## Calculated Fermi velocities of crystals of two elements

For 8 crystals of two elements, the table gives the Fermi velocities as calculated with PBEsol in SIESTA. A relaxation with LDA provides the crystal structures used here. Only the mean atomic mass derives from the formula itself, not from the calculations.

| crystal | structure | mean atomic mass (u) | mean Fermi velocity (×10⁵ m/s) |
|---|---|---|---|
| MnRh | P4/mmm | 78.9 | 4.923 |
| MnBi | NiAs type | 132.0 | 5.237 |
| NiCu | R-3m | 61.1 | 3.566 |
| FeRh | Cmmm | 79.4 | 3.645 |
| InSb | Pmmn | 118.3 | 12.090 |
| MoP | NiAs type | 63.5 | 6.155 |
| NiPt | R-3m | 126.9 | 3.348 |
| MnS | rock salt | 43.5 | 6.022 |

Knowing the mean atomic mass of a crystal here says little about its Fermi velocity. The Fermi velocity ranges from 3.348 ×10⁵ m/s for NiPt to 12.090 ×10⁵ m/s for InSb.